Crystals of space group I4/mcm that contain oxygen: band gaps

The band gaps given here for 8 crystals of space group I4/mcm that contain oxygen are computed values. They come from rSCAN calculations carried out with VASP 6.6.1. Before these calculations, all structures had been relaxed with PBE. Unlike the other columns, the mean atomic mass is not computed. It is fixed by the composition.

```
crystal  band gap (eV)  mean atomic mass (u)
SrTiO3           2.254                    37
SrZrO3           4.136                    45
SrRuO3           0.000                    47
LuAlO3           4.571                    50
LuGaO3           4.312                    59
SrHfO3           4.603                    63
LuInO3           2.111                    68
LuBiO3           0.000                    86
```

Band gap and mean atomic mass show no clear relation in this table. For LuAlO3 4.571 eV, LuGaO3 4.312 eV, LuInO3 2.111 eV, the band gap decreases monotonically. The only change along the series is one element descending its group.